# Computed Young's modulus, elastic constant C11, volume per atom and elastic constant C12 for crystals of four elements

The Young's modulus, elastic constant C11, volume per atom and elastic constant C12 of 12 crystals of four elements were computed with PET-MAD-S 1.6. UPET was used for all runs, and the table shows the results.

```
crystal      structure  Young's modulus (GPa)  C11 (GPa)  volume per atom (Å³)  C12 (GPa)
ZrTaNb4N6         P3m1                    432        486                  10.9     161.84
YSc2AlN4           R3m                    327        373                  11.3     116.39
Hf2TaSi3C6        P3m1                    229        346                  12.8      98.74
AlB3AsP3          P3m1                    222        243                  14.1      45.86
ScAl2GaN4         P3m1                    206        318                  11.6     117.26
AlInB2P4           R3m                    137        160                  17.0      42.69
LiLaCu2P2        P-3m1                    117        181                  16.2      46.11
Ge2SnTe2Se       P-3m1                     72         83                  27.0      21.39
GeSn2Te2Se       P-3m1                     65         78                  28.8      19.90
AlInBiAs          P3m1                     61         85                  30.3      37.21
Zn5HgTe4Se2       P3m1                     58         77                  27.6      33.33
In5BiSb3P          R3m                     55         76                  33.6      29.16
```

As a tendency, the Young's modulus is higher in crystals whose elastic constant C11 is higher. ScAl2GaN4 and AlB3AsP3 go against this. ScAl2GaN4 has a higher elastic constant C11 (318 GPa against 243 GPa), yet its Young's modulus is lower (206 GPa against 222 GPa). The elastic constant C11 ranges from 76 GPa for In5BiSb3P to 486 GPa for ZrTaNb4N6. The mean elastic constant C11 is 392 GPa for the 3 crystals that contain nitrogen, and 148 GPa for the others.